## Minimum direct gap, minimum optical phonon frequency and mean nearest-neighbour distance across crystals that contain silicon

The numbers in this table are calculated, not measured: minimum direct gap, minimum optical phonon frequency and mean nearest-neighbour distance for 9 crystals that contain silicon, from PBE runs in the unnamed plane-wave code.

\begin{tabular}{lrrrr}
\hline
crystal & structure & minimum direct gap (eV) & min. optical phonon at Γ (cm⁻¹) & mean nearest-neighbour distance (Å) \\
\hline
MgZnSi4O10 & Amm2 & 4.292 & 118 & 1.75 \\
ZnSi2SnO7 & C2 & 3.091 & 22 & 1.71 \\
Si2PbN4 & I-42d & 0.985 & 107 & 1.81 \\
HfSi2SnO8 & I-4m2 & 2.623 & 142 & 1.72 \\
GaCuSiO4 & Cc & 1.058 & 84 & 1.71 \\
Si7Sn & Pmm2 & 0.417 & 80 & 2.40 \\
TiSiC2 & P-4m2 & 0.440 & 260 & 1.95 \\
Si7Ge & P-43m & 0.418 & 119 & 2.38 \\
HfTiSi2O8 & Immm & 1.407 & 74 & 1.85 \\
\hline
\end{tabular}

- The minimum direct gap of MgZnSi4O10 is largest in the table at 4.292 eV, while that of Si7Sn is smallest at 0.417 eV.
- On the whole, crystals with a larger minimum direct gap have a smaller mean nearest-neighbour distance, though not every pair follows this.
- MgZnSi4O10 and GaCuSiO4 don't fit this. The minimum direct gap of MgZnSi4O10 is larger (4.292 eV vs. 1.058 eV), but its mean nearest-neighbour distance of 1.75 Å is larger than the 1.71 Å of GaCuSiO4.